Using PBEsol in the unnamed code, we computed the density of states near the Fermi level and volume per atom of 14 crystals that contain nickel. The table summarizes what came out. The mean atomic mass is listed for reference only. It is taken from the formula and was not calculated.

| crystal | structure | DOS within 0.2 eV of the Fermi level (states/eV per atom) | mean atomic mass (u) | volume per atom (Å³) |
|---|---|---|---|---|
| MnCo2Ni2 | R-3m | 1.629 | 58.04 | 10.215 |
| Fe5Co2Ni3 | P2/m | 0.949 | 57.32 | 10.771 |
| LaNi | Cmcm | 0.829 | 98.80 | 21.682 |
| LaNi2SiPb | I4mm | 0.780 | 98.32 | 18.648 |
| TaAlNiCu | P4mm | 0.702 | 82.54 | 13.195 |
| MnNiGe | P6_3/mmc | 0.659 | 62.09 | 11.967 |
| Hf3Ni4Si | Pm | 0.586 | 99.79 | 14.604 |
| Ti2NiPdSi4 | Pm | 0.452 | 46.65 | 13.821 |
| Ni3Sn2O2 | R-3m | 0.436 | 63.64 | 14.256 |
| Ni3Sn4 | C2/m | 0.407 | 92.99 | 17.468 |
| Al3Ni2Au3 | P4mm | 0.376 | 98.66 | 14.392 |
| CoNiGe2 | Pmc2_1 | 0.352 | 65.72 | 12.907 |
| HfGaNi | P-62m | 0.317 | 102.30 | 14.951 |
| NiSi | Pmmn | 0.270 | 43.39 | 11.315 |

Of the crystals listed, MnCo2Ni2 has the highest density of states near the Fermi level (1.629 states/eV per atom) and NiSi has the lowest density of states near the Fermi level (0.270 states/eV per atom). The volume per atom and the density of states near the Fermi level of these crystals do not follow each other in any clear way. Group the rows into the 3 crystals that contain cobalt and the rest. The first group has a mean density of states near the Fermi level of 0.977 states/eV per atom, the second a mean of 0.529 states/eV per atom.